Using Quantum ESPRESSO 7.5 with WC, we calculated the band gaps of 13 crystals that contain zinc, and the results are collected in the table. Relaxation of the structures had been done with PBE ahead of these runs. Mean atomic mass is not a calculated result but follows from the chemical formula.

```
crystal     structure  mean atomic mass (u)  band gap (eV)
Mg2ZnO3          Immm                  27.0            2.6
ZnCdO2           P3m1                  52.4            0.0
MgZn2SnO4       P-42m                  42.2            0.7
Mn2ZnAl4Ni       Pmmm                  42.7            0.0
ZnGeN2         Pna2_1                  41.5            1.6
Ba3Zn2As4        C2/m                  93.6            0.0
Y2ZnO4            R3m                  43.9            2.2
ZnCo3N          Pm-3m                  51.2            0.0
MgZn2Cd2O5        R3m                  46.0            0.2
BaCaMg2Zn2       Amm2                  59.5            0.0
Zn4Ni3Pt           R3                  79.1            0.0
MgZnO2             Cm                  30.4            1.7
ZnCd2Te2Se       P3m1                 104.1            0.3
```

As a rule, though not always, the entries with a higher mean atomic mass show a smaller band gap. Consider ZnCd2Te2Se and Mn2ZnAl4Ni. Although the mean atomic mass of ZnCd2Te2Se is higher (104.1 u against 42.7 u), its band gap is larger: 0.3 eV against 0.0 eV. Of the entries, 6 contain oxygen. Their mean band gap is 1.2 eV, against 0.3 eV for the remainder.